Computed density of states near the Fermi level and distance to the site's neighbours of some point defects in crystals that contain oxygen

Here we compare 10 point defects in crystals that contain oxygen by their density of states near the Fermi level and distance to the site's neighbours. The values are not measured but calculated, with r2SCAN in VASP.

```
crystal,crystal structure,defect,DOS within 0.4 eV of the Fermi level (states/eV per atom),mean distance to neighbours (Å)
ZrTi2O,Cmmm,12.5% W,0.689,3.0590
NbPbO3,cubic perovskite,14.3% In,0.319,2.9281
CdO,rock salt,6.25% As,0.233,2.5703
Na5In3O4,Pmm2,16.7% Pb,0.097,2.5314
ZrTiNO,R3m,14.3% Nb,0.374,2.2899
TiNbPb2O6,Pmm2,16.7% N,0.000,2.2814
SnO,–,"25% N, sheet",0.418,2.1866
Ag5Pb2O6,P-31m,"C-doped, cell of 26 atoms",0.172,2.1668
IrO2,rutile,"Pt-doped, cell of 24 atoms",0.463,2.0052
FeCo2O4,Imma,25% Mn,0.242,1.9983
```

Of all the crystals listed, ZrTi2O with 12.5% W has the largest distance to the site's neighbours (3.0590 Å) and FeCo2O4 with 25% Mn the smallest (1.9983 Å). There is no obvious connection here between distance to the site's neighbours and density of states near the Fermi level. A similar distance to the site's neighbours does not mean a similar density of states near the Fermi level. For ZrTiNO with 14.3% Nb the values are 2.2899 Å and 0.374 states/eV per atom, for TiNbPb2O6 with 16.7% N they are 2.2814 Å and 0.000 states/eV per atom.